**Crystals of space group Pmma that contain oxygen: lattice parameter c, band gap on the k-point mesh and formation energy**

Calculated with PBE+U in VASP: lattice parameter c, band gap on the k-point mesh and formation energy of 6 crystals of space group Pmma that contain oxygen. Zero stands for any gap under 0.1 eV.

| crystal | c (Å) | gap on the k-point mesh (eV) | formation energy (eV/atom) |
|---|---|---|---|
| BaHoFe2O5 | 7.73 | 1.53 | -2.60 |
| BaNdFe2O5 | 7.75 | 1.25 | -2.58 |
| SrSmNi2O5 | 7.61 | 0.00 | -2.29 |
| MnPdO3 | 5.05 | 0.43 | -1.35 |
| BaDyFe2O5 | 7.74 | 1.51 | -2.60 |
| V2AgO4 | 5.20 | 1.00 | -2.03 |

Mostly, the formation energy is lower in crystals whose lattice parameter c is larger. BaNdFe2O5 and BaHoFe2O5 go against this. BaNdFe2O5 has the larger lattice parameter c (7.75 Å against 7.73 Å), yet its formation energy is higher: -2.58 eV/atom against -2.60 eV/atom. Of the crystals listed, 3 contain iron. For them the lattice parameter c averages 7.74 Å. The remaining crystals average 5.95 Å. 7.75 Å for BaNdFe2O5 is the largest lattice parameter c listed. The smallest is 5.05 Å, for MnPdO3.